### Data brief on crystals that contain tin: band gaps

This brief covers 16 crystals that contain tin. The band gaps in the table come from my r2SCAN calculations in VASP 6.6.1. I used structures that had already been relaxed with LDA. The column for mean atomic mass is derived from each formula, not computed.

| crystal | structure | band gap (eV) | mean atomic mass (u) |
|---|---|---|---|
| Hf4TiSi2SnO16 | P-4m2 | 4.49 | 49.70 |
| Si2SnO6 | C222 | 4.07 | 30.10 |
| MgSnO3 | R-3 | 3.62 | 38.20 |
| Ge3SnO8 | C2/m | 2.23 | 38.72 |
| GeSn2N4 | P2_1/m | 1.21 | 52.30 |
| SnC3O8 | C2/m | 1.09 | 23.56 |
| Ba3Sn2As4 | P2_1/c | 0.89 | 105.46 |
| WSnO5 | Amm2 | 0.23 | 54.65 |
| Si2Sn | P3m1 | 0.20 | 58.29 |
| TiSnSO2 | Pmm2 | 0.00 | 46.13 |
| Sr6SnPbO2 | P4/mmm | 0.00 | 88.36 |
| Si2Ge3Sn2C | Cmm2 | 0.00 | 65.44 |
| Zn2SnTeSe2 | I4/mmm | 0.00 | 89.17 |
| Si2Sn | I4_1/amd | 0.00 | 58.29 |
| Cu3Ag3Sn2 | Pm | 0.00 | 93.96 |
| AgAuPd4Sn4 | Pm | 0.00 | 120.54 |

Where the band gap is larger, the mean atomic mass is usually lower. Ba3Sn2As4 and TiSnSO2 do not fit the tendency. With 0.89 eV against 0.00 eV, Ba3Sn2As4 has the larger band gap, while its mean atomic mass of 105.46 u is higher than the 46.13 u of TiSnSO2.

A second exception: Hf4TiSi2SnO16 has the larger band gap (4.49 eV against 1.09 eV for SnC3O8), yet its mean atomic mass is higher (49.70 u against 23.56 u). Averaged over the 8 crystals that contain oxygen, the band gap is 1.97 eV, against 0.29 eV for the rest.